All band gap and volume per atom values in the following table come from RPBE calculations in GPAW 26.7.0. The table covers 16 crystals that contain cadmium.

```
crystal           structure  band gap (eV)  volume per atom (Å³)
ZnCd2Te3              I-4m2           0.69                  35.1
CdHgTeSe                R3m           0.00                  34.8
Cd2TeSe                P3m1           0.28                  34.1
In2CdSe4              I-42m           0.88                  31.8
ZnCd2Se3              I-4m2           0.69                  28.6
CdHgS2                P-4m2           0.35                  27.6
Cd2TeO                 P3m1           0.00                  26.3
ZnCd2SeS2              P3m1           1.10                  26.1
ZnCdSeS                P3m1           0.69                  25.7
CdZnS2                P-4m2           1.43                  23.8
RbCdF3     cubic perovskite           3.23                  19.1
ZnCdO2               Pmc2_1           0.18                  14.9
CdF2               fluorite           2.95                  14.2
CdCO3                  R-3c           2.56                  12.5
ZnCdC2O6                R-3           2.98                  11.3
CdSiO3                 R-3c           2.31                   9.8
```

No crystal in the table has a volume per atom above that of ZnCd2Te3 (35.1 Å³) or below that of CdSiO3 (9.8 Å³). On the whole, band gap falls as volume per atom rises in this table, though not in every case. Compare In2CdSe4 with ZnCdO2: with volume per atom values of 31.8 Å³ and 14.9 Å³, the volume per atom of In2CdSe4 is larger. Its band gap, however, is larger, at 0.88 eV against 0.18 eV. Among the 5 crystals that contain oxygen, the volume per atom averages 15.0 Å³. The remaining crystals average 27.4 Å³.